Computed values of lattice parameter a and shear modulus for crystals of space group P-6m2 that contain oxygen

This table presents the lattice parameter a and shear modulus of 12 crystals of space group P-6m2 that contain oxygen. The values were computed with r2SCAN using the unnamed plane-wave code. Unlike the other columns, the mean atomic mass is determined by the formula alone and was not calculated.

| crystal | mean atomic mass (u) | a (Å) | shear modulus (GPa) |
|---|---|---|---|
| Al2InCuO4 | 37.0 | 2.88 | 93.7 |
| AlGaIn2O6 | 42.2 | 3.29 | 90.4 |
| Y2ScAlO6 | 34.6 | 3.52 | 79.2 |
| ScAlIn2O6 | 39.8 | 3.36 | 75.8 |
| Ga2InCuO4 | 47.7 | 2.98 | 73.5 |
| ScGaIn2O6 | 44.0 | 3.39 | 71.6 |
| LuGaIn2O6 | 57.0 | 3.47 | 59.7 |
| Sc2InCuO4 | 41.5 | 3.18 | 58.5 |
| ScAlBi2O6 | 58.6 | 3.58 | 48.6 |
| BaSrO2 | 64.2 | 3.66 | 38.0 |
| CaZnO2 | 34.4 | 3.75 | 35.8 |
| LaScIn2O6 | 51.0 | 3.63 | 21.2 |

The shear modulus ranges from 21.2 GPa for LaScIn2O6 to 93.7 GPa for Al2InCuO4. As a rule, those crystals whose shear modulus is higher have a lattice parameter a that is smaller. Not every crystal fits. Y2ScAlO6 has a higher shear modulus than Sc2InCuO4 (79.2 GPa against 58.5 GPa), but a larger lattice parameter a (3.52 Å against 3.18 Å). Not every crystal considered here is necessarily one that can be made, because calculations of this kind do not show this, and some exist only on paper.